Using PBE+D3(BJ) in GPAW, the volume per atom, density and band gap were calculated for 13 crystals that contain aluminium, and these values make up the table below. The mean atomic mass is included for comparison, and it is obtained from the chemical formula rather than from the calculations. It is known that PBE+D3(BJ) tends to give band gaps that are smaller than those measured.

| crystal | volume per atom (Å³) | density (g/cm³) | mean atomic mass (u) | band gap (eV) |
|---|---|---|---|---|
| Al2SiPbO6 (P-3m1) | 11.6 | 5.54 | 38.52 | 0.000 |
| SrAl4 (I4/mmm) | 21.6 | 3.01 | 39.11 | 0.000 |
| Al2Cu (antifluorite) | 15.6 | 4.18 | 39.17 | 0.000 |
| Na2Al2Se3S (P3m1) | 24.3 | 3.15 | 46.11 | 0.000 |
| AlB7P8 (P-6m2) | 16.1 | 2.27 | 21.90 | 0.000 |
| AlGa3As2P2 (Cm) | 21.8 | 4.27 | 55.99 | 1.240 |
| Al2Ga2AsP3 (Pm) | 21.1 | 3.56 | 45.16 | 1.296 |
| Al3GaP4 (P-43m) | 20.4 | 2.79 | 34.32 | 1.642 |
| Al2AsP (P3m1) | 21.5 | 3.08 | 39.96 | 1.683 |
| AlBN2 (P-3m1) | 12.2 | 2.24 | 16.45 | 2.051 |
| AlGaO3 (Pmn2_1) | 13.9 | 3.46 | 28.94 | 2.205 |
| AlGa2N3 (Cmc2_1) | 11.4 | 5.04 | 34.74 | 2.526 |
| AlCuCl4 (P-42c) | 23.7 | 2.71 | 38.72 | 2.608 |

Crystals with a higher mean atomic mass tend to have a larger volume per atom as well, although this is a general tendency and not a strict rule. Not all crystals fit this pattern, as the case of Al2SiPbO6 and AlB7P8 shows: the mean atomic mass of Al2SiPbO6 is higher (38.52 u against 21.90 u), while its volume per atom is smaller (11.6 Å³ against 16.1 Å³). With a mean atomic mass of 39.17 u, Al2Cu is very close to AlCuCl4 at 38.72 u, yet the volume per atom of Al2Cu is 15.6 Å³ compared with 23.7 Å³ for AlCuCl4. Among the 3 crystals that contain arsenic, the volume per atom averages 21.5 Å³, whereas the other crystals average 17.1 Å³. Of all the crystals in the table, Na2Al2Se3S has the largest volume per atom at 24.3 Å³, while AlGa2N3 has the smallest volume per atom at 11.4 Å³.